Take 9 crystals that contain yttrium. Their densities of states near the Fermi level were worked out with LDA in Elk 10.4.9, and that is what the table shows. The starting point is a set of structures relaxed with PBEsol, a different method from the one behind these results. We didn't calculate the mean atomic mass. You can read it off the chemical formula.

| crystal | structure | DOS within 0.2 eV of the Fermi level (states/eV per atom) | mean atomic mass (u) |
|---|---|---|---|
| YPt5 | P6/mmm | 0.717 | 177.4 |
| CaYPS | P4/mmm | 0.039 | 48.0 |
| YIr2 | cubic Laves | 0.594 | 157.8 |
| YSi2 | P6/mmm | 0.603 | 48.4 |
| YP | rock salt | 0.116 | 59.9 |
| YRh2 | cubic Laves | 0.554 | 98.2 |
| YRh3B | Pm-3m | 0.684 | 81.7 |
| YB6 | Pm-3m | 0.121 | 22.0 |
| YRu2Si2 | I4/mmm | 0.504 | 69.4 |

There is a tendency here: where the mean atomic mass is higher, the density of states near the Fermi level is usually higher too. Compare YIr2 with YRh3B. The mean atomic mass is higher for YIr2 (157.8 u against 81.7 u), but the density of states near the Fermi level of YIr2 is lower (0.594 states/eV per atom against 0.684 states/eV per atom). CaYPS and YSi2 have nearly the same mean atomic mass, 48.0 u and 48.4 u, yet their densities of states near the Fermi level are clearly apart, at 0.039 states/eV per atom and 0.603 states/eV per atom. Of all the crystals here, the density of states near the Fermi level is highest for YPt5 (0.717 states/eV per atom) and lowest for CaYPS (0.039 states/eV per atom).